# Results for the Debye temperature and lattice parameter a of crystals with the cubic perovskite structure that contain oxygen

We calculated the Debye temperature and lattice parameter a of 18 crystals with the cubic perovskite structure that contain oxygen with PET-OMAD-S, using UPET 0.3.1, and collected the results in the table below.

\begin{tabular}{lrr}
\hline
crystal & elastic Debye temperature (K) & a (Å) \\
\hline
BaPbO3 & 358.5 & 4.296 \\
GeSnO3 & 474.4 & 4.009 \\
SrHfO3 & 499.1 & 4.097 \\
SrWO3 & 384.7 & 3.971 \\
SrTiO3 & 675.4 & 3.890 \\
CaWO3 & 337.3 & 3.936 \\
BaTiO3 & 600.1 & 3.974 \\
BaNbO3 & 509.1 & 4.080 \\
BaSnO3 & 495.9 & 4.126 \\
SrSnO3 & 530.8 & 4.059 \\
BaZrO3 & 519.0 & 4.183 \\
KTaO3 & 584.6 & 3.985 \\
BaWO3 & 414.3 & 4.029 \\
NbPbO3 & 362.1 & 4.045 \\
SnPbO3 & 412.9 & 4.074 \\
HfPbO3 & 400.8 & 4.109 \\
CaNbO3 & 520.2 & 3.984 \\
BaTaO3 & 453.0 & 4.075 \\
\hline
\end{tabular}

The values gave no indication of a clear link between the Debye temperature and the lattice parameter a. The 4 crystals that contain lead had a mean Debye temperature of 383.6 K, compared with 499.9 K for the others. In the series CaWO3 337.3 K, SrWO3 384.7 K, BaWO3 414.3 K, where only one element changed down its group, the Debye temperature grew with each step.